### Calculated minimum direct gap, effective hole mass and volume per atom for crystals of space group I-4

The table lists minimum direct gap, effective hole mass and volume per atom for 9 crystals of space group I-4. All values were calculated with PBE in VASP.

| crystal | minimum direct gap (eV) | hole mass (mₑ) | volume per atom (Å³) |
|---|---|---|---|
| WMoPb2O8 | 3.078 | 1.540 | 15.6 |
| ScTaSi2O8 | 3.578 | 1.504 | 9.6 |
| LaTaSi2O8 | 3.162 | 1.270 | 10.9 |
| LiScZrHfO6 | 3.138 | 1.269 | 12.6 |
| LiLaZrHfO6 | 3.805 | 1.163 | 13.4 |
| InPS4 | 2.458 | 0.936 | 26.1 |
| K2ZnSiSe4 | 2.199 | 0.744 | 29.2 |
| AlGaAg2Se4 | 0.645 | 0.239 | 25.5 |
| In2HgSe4 | 0.623 | 0.212 | 30.5 |

Volume per atom and minimum direct gap run in opposite directions, as a rule. A larger volume per atom mostly comes with a smaller minimum direct gap. LiLaZrHfO6 breaks the tendency. With 13.4 Å³, its volume per atom is larger than the 10.9 Å³ of LaTaSi2O8. Its minimum direct gap of 3.805 eV is larger than the 3.162 eV of LaTaSi2O8. The volume per atom of In2HgSe4 is the largest here, at 30.5 Å³. That of ScTaSi2O8 is the smallest, at 9.6 Å³.